Using GPAW with PBEsol, we calculated the minimum direct gap, elastic constant C11, density and formation energy of 8 crystals of space group P-43m that contain tellurium. The results are tabulated here.

```
crystal     minimum direct gap (eV)  C11 (GPa)  density (g/cm³)  formation energy (eV/atom)
CaLi3GaTe4                    0.615         50            4.044                       -0.71
Li3GaPbTe4                    0.690         44            4.893                       -0.47
ZnCd3Te4                      0.784         58            5.876                       -0.38
Mg3Ag2Te4                     0.808         51            4.895                       -0.53
SrLi3GaTe4                    0.809         48            4.124                       -0.70
Zn4Te3Se                      1.030         74            5.701                       -0.45
Zn3CdTe4                      1.046         67            5.815                       -0.39
BaLi3GaTe4                    1.261         44            4.182                       -0.68
```

In general, density and elastic constant C11 rise together in this set. Compared with CaLi3GaTe4, Li3GaPbTe4 has a higher density (4.893 g/cm³ versus 4.044 g/cm³) and yet a lower elastic constant C11 (44 GPa versus 50 GPa). Crystals that contain zinc (3 in total) have a mean elastic constant C11 of 66 GPa, against 47 GPa for the others.